The table below lists the effective electron mass and mean nearest-neighbour distance of 11 crystals that contain rubidium, all calculated with r2SCAN in the unnamed code.

| crystal | structure | electron mass (mₑ) | mean nearest-neighbour distance (Å) |
|---|---|---|---|
| RbAgSe | half-Heusler | 0.139 | 3.12 |
| RbMg2AsSe | I-4m2 | 0.179 | 2.67 |
| Rb5Ca2As3 | I4/mmm | 0.195 | 3.38 |
| Rb2LiSbI6 | Fm-3m | 0.363 | 3.22 |
| RbYSeO | Pmm2 | 0.419 | 2.48 |
| CsRb3F4 | Pm-3m | 0.466 | 2.87 |
| Rb2PbO3 | Cmcm | 0.469 | 2.33 |
| CsRbSnCl6 | F-43m | 0.569 | 2.72 |
| RbLiTaNbO6 | R3m | 0.873 | 2.00 |
| ThRbCuS3 | Cmcm | 1.050 | 2.59 |
| RbBiF6 | R-3 | 1.162 | 2.12 |

The mean nearest-neighbour distance is largest for Rb5Ca2As3 and smallest for RbLiTaNbO6, at 3.38 Å and 2.00 Å respectively. A larger mean nearest-neighbour distance tends to go with a smaller effective electron mass, although not in every case. This does not hold for CsRbSnCl6 and RbYSeO. The mean nearest-neighbour distance of CsRbSnCl6 is larger (2.72 Å against 2.48 Å), but its effective electron mass of 0.569 mₑ is larger than the 0.419 mₑ of RbYSeO.